In this exercise we work with 9 crystals of space group P4/mmm that contain fluorine, whose bulk modulus and lattice parameter a were computed at the PET-MAD-S 1.6+D3(BJ) level in UPET 0.3.1. As for making these crystals, the calculations leave the question open. Some of them exist only on paper.

| crystal | bulk modulus (GPa) | a (Å) |
|---|---|---|
| Rb4SrSe2F2 | 13 | 4.838 |
| Rb2BaZnF6 | 43 | 4.739 |
| Cs2CdCl2F2 | 25 | 4.716 |
| Rb2CaZnF6 | 65 | 4.309 |
| BaSrF4 | 67 | 4.208 |
| Rb2MgZnF6 | 80 | 4.062 |
| CsKF2 | 26 | 4.038 |
| Al2InF9 | 118 | 3.846 |
| ScAl2F9 | 116 | 3.785 |

Lattice parameter a and bulk modulus tend to move in opposite directions here, a larger lattice parameter a mostly coming with a lower bulk modulus. Compare Rb2CaZnF6 with CsKF2. With 4.309 Å against 4.038 Å, Rb2CaZnF6 has the larger lattice parameter a, and still its bulk modulus is higher: 65 GPa against 26 GPa. At the top of the range stands Al2InF9, with a bulk modulus of 118 GPa. At the bottom stands Rb4SrSe2F2, with 13 GPa.